For 6 crystals that contain silicon, the volume per atom and net spin moment per atom were calculated with WC using GPAW. The results are tabulated below.

| crystal | structure | volume per atom (Å³) | net moment per atom (μB) |
|---|---|---|---|
| Fe6SiSn2 | P-62m | 13.5 | 1.379 |
| Fe6SiGeSn | P-6 | 12.7 | 1.368 |
| Fe6SiGe2 | P-62m | 11.9 | 1.337 |
| Fe4Co2SiGe | P-4m2 | 11.0 | 1.239 |
| VNiSi | half-Heusler | 13.4 | 0.288 |
| VFe2Si | Heusler | 10.9 | 0.198 |

The largest volume per atom in the table was found for Fe6SiSn2, at 13.5 Å³. The smallest volume per atom was that of VFe2Si, at 10.9 Å³. The table showed a tendency for the volume per atom to be larger in crystals whose net spin moment per atom was larger. Fe6SiGe2 and VNiSi were one exception. Although Fe6SiGe2 had the larger net spin moment per atom (1.337 μB, against 0.288 μB for VNiSi), its volume per atom of 11.9 Å³ was smaller than the 13.4 Å³ of VNiSi.